## Formation energy and minimum direct gap for crystals of three elements: calculated values

The table below gives the formation energy and minimum direct gap of 7 crystals of three elements, as calculated with PBE in CP2K. Unlike the other columns, the mean atomic mass follows from the formula and not from the calculations.

```
crystal            mean atomic mass (u)  formation energy (eV/atom)  minimum direct gap (eV)
Al5BiSb4 (R3m)                       83                     −0.1117                      0.8
Zn5TeS4 (I-4m2)                      58                     −0.7345                      1.0
Li8Te3O (Pm-3m)                      38                     −1.0710                      1.5
ZrSnO4 (P-4m2)                       46                     −2.3709                      1.6
Ga2PbO4 (Ama2)                       59                     −1.6277                      3.5
ZrHfO4 (Pban)                        56                     −3.4878                      4.4
Na2Li3F5 (I4/mmm)                    16                     −2.8052                      6.7
```

The formation energy ranges from −3.4878 eV/atom for ZrHfO4 to −0.1117 eV/atom for Al5BiSb4. A tendency can be seen for the formation energy to be lower where the minimum direct gap is larger. Against this tendency, Ga2PbO4 has a larger minimum direct gap than ZrSnO4 (3.5 eV against 1.6 eV) and still a higher formation energy (−1.6277 eV/atom against −2.3709 eV/atom).